## Computed density of states near the Fermi level and formation energy of crystals of space group P4/mmm

The density of states near the Fermi level and formation energy shown here for 8 crystals of space group P4/mmm were obtained by calculation, with AM05 as the method and VASP as the program. The column for mean atomic mass is determined by the formula alone, not by the calculations.

| crystal | DOS within 0.2 eV of the Fermi level (states/eV per atom) | mean atomic mass (u) | formation energy (eV/atom) |
|---|---|---|---|
| K2FeAuH6 | 0.531 | 33.71 | 0.01 |
| In2Au | 0.335 | 142.20 | -0.13 |
| In2Pd | 0.380 | 112.02 | -0.36 |
| FeRuSi4 | 0.568 | 44.88 | -0.39 |
| CoRuSi4 | 0.411 | 45.39 | -0.47 |
| NbAlRu2 | 0.308 | 80.51 | -0.57 |
| Al3Ni2Ru | 0.379 | 49.90 | -0.68 |
| RbSr3AsSe2 | 0.241 | 83.03 | -1.25 |

On the whole, crystals with a higher mean atomic mass have a lower density of states near the Fermi level, though there are exceptions. One exception is In2Au compared with RbSr3AsSe2. Although the mean atomic mass of In2Au is higher, at 142.20 u against 83.03 u, its density of states near the Fermi level of 0.335 states/eV per atom is higher than the 0.241 states/eV per atom of RbSr3AsSe2. With mean atomic masses of 44.88 u and 45.39 u, FeRuSi4 and CoRuSi4 are nearly level, whereas their densities of states near the Fermi level of 0.568 states/eV per atom and 0.411 states/eV per atom are not. Of all the crystals listed, FeRuSi4 has the highest density of states near the Fermi level (0.568 states/eV per atom) and RbSr3AsSe2 the lowest (0.241 states/eV per atom).